# Calculated maximum atomic spin moments for crystals that contain cobalt

Below you'll find maximum atomic spin moments of 13 crystals that contain cobalt, as calculated with r2SCAN in Quantum ESPRESSO 7.5. All calculations start from structures already relaxed with PBE. Mean atomic masses are taken from the formulas rather than calculated.

```
crystal	max. spin moment of an atom (μB)	mean atomic mass (u)
CoRu2Mo (P-6m2)	0.0	89
BeCo (CsCl type)	0.8	34
Co6WMo (P-6m2)	0.9	79
ZnCo3C (Pm-3m)	1.4	51
AlCo (R-3m)	1.5	43
Co2Ru4WMo (P-6m2)	2.0	100
CoRu2W (P-6m2)	2.0	111
CoAg (WC type)	2.1	83
CoRu (CsCl type)	2.3	80
Fe2CoNi (P-6m2)	3.0	57
BaSrMnCoO5 (Pmmm)	3.2	47
MnFe2Co (P-6m2)	3.2	56
Cs4MnCoS4 (I222)	4.2	77
```

- Of all entries, Cs4MnCoS4 shows the largest maximum atomic spin moment, 4.2 μB, and CoRu2Mo the smallest, 0.0 μB.
- There's no obvious connection between maximum atomic spin moment and mean atomic mass in these numbers.
- If you take the 3 crystals that contain manganese, their maximum atomic spin moment averages 3.5 μB, while the rest come to 1.6 μB.